Listed below are the Young's modulus and band gap of 10 crystals of space group I4/mmm that contain oxygen. All values were obtained from calculations with PBE in the unnamed plane-wave code.

\begin{tabular}{lrr}
\hline
crystal & Young's modulus (GPa) & band gap (eV) \\
\hline
KLaZrSnO6 & 210.3 & 3.670 \\
VO2 & 30.4 & 0.000 \\
Zr2N2O & 107.5 & 1.590 \\
Ti2N2O & 122.4 & 0.642 \\
K2NiO2 & 37.2 & 0.891 \\
Ba4ZrHf2PbO12 & 212.3 & 2.299 \\
Ba4ZrTiSn2O12 & 228.2 & 1.934 \\
LiAgO & 63.0 & 1.148 \\
Bi2SeO2 & 64.4 & 0.394 \\
Sc2SeO2 & 76.1 & 1.195 \\
\hline
\end{tabular}

In this set, the Young's modulus is highest for Ba4ZrTiSn2O12 and lowest for VO2, with values of 228.2 GPa and 30.4 GPa. Crystals with a higher Young's modulus mostly have a larger band gap as well. This does not hold for Ti2N2O and LiAgO. The Young's modulus of Ti2N2O is higher (122.4 GPa against 63.0 GPa), but its band gap is smaller (0.642 eV against 1.148 eV). A mean Young's modulus of 189.6 GPa is found for the 4 crystals that contain zirconium, compared with 65.6 GPa for the rest.

Measured band gaps are usually larger than those calculated with PBE.